For 8 crystals of space group C2/c that contain selenium, the mean nearest-neighbour distance, band gap and formation energy listed here were obtained from calculations with PBE, carried out in VASP 6.6.1. It should be understood that the mean atomic mass follows from the formula and is not a calculated result. As a rule, PBE yields band gaps that are smaller than the measured ones.

| crystal | mean nearest-neighbour distance (Å) | mean atomic mass (u) | band gap (eV) | formation energy (eV/atom) |
|---|---|---|---|---|
| LiAuSe2 | 2.5404 | 90.46 | 0.0 | -0.43 |
| TaBiSe4 | 2.5662 | 117.64 | 0.5 | -0.48 |
| CoH2SeO5 | 1.4963 | 24.44 | 0.5 | -0.80 |
| Pb3TeSe2 | 3.1172 | 151.19 | 0.5 | -0.50 |
| BaSe2 | 2.7298 | 98.42 | 0.7 | -1.42 |
| Li6Hf2Se7 | 2.6042 | 63.43 | 1.6 | -1.27 |
| ZnH2SeO5 | 1.4944 | 25.15 | 2.7 | -0.97 |
| MgH2SeO5 | 1.4874 | 20.59 | 3.4 | -1.32 |

Crystals with a higher formation energy tend, on the whole, to have a smaller band gap. An exception is found in ZnH2SeO5 and BaSe2. The formation energy of ZnH2SeO5 is higher (-0.97 eV/atom against -1.42 eV/atom), but its band gap, at 2.7 eV, is larger than that of BaSe2, at 0.7 eV. The formation energy ranges from -1.42 eV/atom for BaSe2 to -0.43 eV/atom for LiAuSe2.